The table below lists the net spin moment per atom and volume per atom of 13 crystals that contain chromium, all calculated with PBE+U in VASP.

```
crystal              net moment per atom (μB)  volume per atom (Å³)
Ca4Cr7O16 (Fmm2)                         0.00                  16.7
Na2CrO3 (Fddd)                           0.00                  10.9
Sr2La2Cr4O11 (Cmmm)                      0.00                  12.8
SrCr2O4 (Pmn2_1)                         0.00                  13.1
Li2Ti7Cr2O19 (C2/m)                      0.00                  11.8
Cr3Tl2Se6O18 (P1)                        0.14                  16.6
Li5CrFe4O10 (R-3m)                       0.15                   9.4
ZnCrTl2F7 (Ima2)                         0.27                  16.2
La3CrO6 (Cmc2_1)                         0.30                  16.2
CsKCrF5 (Cmcm)                           0.38                  19.0
KNbCr3O9 (Pmn2_1)                        0.43                  12.9
Cr4Sb2O9 (Pbam)                          0.80                  13.5
Mn6CrSbO12 (C2/m)                        1.35                  10.8
```

As far as this table goes, the volume per atom doesn't follow the net spin moment per atom in any consistent way.